We calculated the minimum direct gap and formation energy of 7 crystals of three elements with r2SCAN in GPAW 26.7.0, and the results are listed below. The mean atomic mass is fixed by the formula, so it is not a calculated result like the rest.

```
crystal    structure  mean atomic mass (u)  minimum direct gap (eV)  formation energy (eV/atom)
Y2CdSe4       spinel                  86.6                     1.08                     -1.7979
AlAsO4        P3_121                  27.7                     5.05                     -2.1201
Mg4TeSe3       P-43m                  57.7                     2.71                     -1.3495
In2B3As5        Imm2                  63.7                     0.48                      0.0483
Zr3HfSe8        C222                  90.3                     0.27                     -1.4303
Zr3Hf2O10       C2/m                  52.7                     4.13                     -3.7145
WGeO4          P2_13                  53.4                     3.92                     -1.9046
```

A higher formation energy mostly goes with a smaller minimum direct gap in this table, although the trend is not strict. AlAsO4 goes against this: its formation energy is higher than that of Zr3Hf2O10 (-2.1201 eV/atom against -3.7145 eV/atom), yet its minimum direct gap is larger (5.05 eV against 4.13 eV). If we split the table, the 3 crystals that contain oxygen come to a mean formation energy of -2.5797 eV/atom, against -1.1323 eV/atom for all others.